For 9 crystals of two elements I computed the density of states at the Fermi level and mean nearest-neighbour distance with LDA in VASP, and the results are collected in the table below.

| crystal | DOS at the Fermi level (states/eV per atom) | mean nearest-neighbour distance (Å) |
|---|---|---|
| GeO2 (fluorite) | 0.02 | 2.0507 |
| VSi (rock salt) | 0.97 | 2.3997 |
| AlMo3 (Pm-3n) | 0.43 | 2.5210 |
| CuW (Cmme) | 0.53 | 2.5006 |
| InBi (zinc blende) | 0.09 | 2.8808 |
| InBi (Pmmn) | 0.43 | 3.0813 |
| GeSb (P4/mmm) | 0.50 | 2.8660 |
| MgB2 (P6/mmm) | 0.23 | 1.9914 |
| Mo3Ge (Pm-3n) | 0.40 | 2.5142 |

The density of states at the Fermi level is highest for VSi, at 0.97 states/eV per atom, and lowest for GeO2, at 0.02 states/eV per atom. Sorting by density of states at the Fermi level tells little about the mean nearest-neighbour distance here, as the two do not appear to be related.